Table of ionisation energy and minimum direct gap for films that contain carbon

The values in this table are calculated ionisation energy and minimum direct gap for 7 films that contain carbon, obtained with HSE06 as implemented in the unnamed plane-wave code.

\begin{tabular}{lrrrr}
\hline
crystal & crystal structure & film & ionisation energy (eV) & minimum direct gap (eV) \\
\hline
Mg2C(111) & antifluorite & 12.5 Å & 3.245 & 1.373 \\
SrB2C2(100) & I4/mcm & 10.8 Å & 4.815 & 2.160 \\
CdCN2(11-20) & R-3m & 5.3 Å & 5.619 & 3.326 \\
MgCN2(11-20) & P6\_3/mmc & 8.1 Å & 5.923 & 4.340 \\
Hf2CN4(10-11) & P-3m1 & 11.3 Å & 6.223 & 3.955 \\
ZnCN2(110) & I-42d & 15.5 Å & 6.908 & 4.772 \\
HC2N3(110) & Cmc2\_1 & 7.7 Å & 7.425 & 4.799 \\
\hline
\end{tabular}

Of all entries, HC2N3(110) has the largest minimum direct gap (4.799 eV) and Mg2C(111) the smallest (1.373 eV). Where the minimum direct gap is larger, the ionisation energy is mostly higher too. Compare MgCN2(11-20) and Hf2CN4(10-11): the minimum direct gap is 4.340 eV for MgCN2(11-20) and 3.955 eV for Hf2CN4(10-11), while the ionisation energy is 5.923 eV and 6.223 eV. So the crystal with the larger minimum direct gap here has the lower ionisation energy.